## Calculated density, formation energy and mean nearest-neighbour distance of crystals that contain titanium

The following values of density, formation energy and mean nearest-neighbour distance for 7 crystals that contain titanium are calculated, not measured. The calculations used PBEsol as implemented in VASP.

| crystal | structure | density (g/cm³) | formation energy (eV/atom) | mean nearest-neighbour distance (Å) |
|---|---|---|---|---|
| Ti2Ta2AlRu5 | Amm2 | 11.33 | -0.62 | 2.63 |
| Ti4Ag3Ir | P4/mmm | 9.07 | -0.14 | 2.71 |
| TiTaCo2Si2 | Pmn2_1 | 8.72 | -0.84 | 2.37 |
| TiTa2NbO8 | P-1 | 7.65 | -2.81 | 2.01 |
| TiMoCN | Cm | 6.65 | -0.65 | 2.02 |
| TiO2 | P4_2/nmc | 4.57 | -3.05 | 1.89 |
| TiAl3 | P6_3/mmc | 3.45 | -0.33 | 2.76 |

The mean nearest-neighbour distance ranges from 1.89 Å for TiO2 to 2.76 Å for TiAl3. The mean nearest-neighbour distance and the formation energy tend to go up and down together across the table. Ti4Ag3Ir and TiAl3 run against this trend. The formation energy of Ti4Ag3Ir is higher (-0.14 eV/atom versus -0.33 eV/atom), while its mean nearest-neighbour distance is smaller (2.71 Å versus 2.76 Å). These calculations say nothing about whether every crystal listed can be made, and some of them exist only on paper.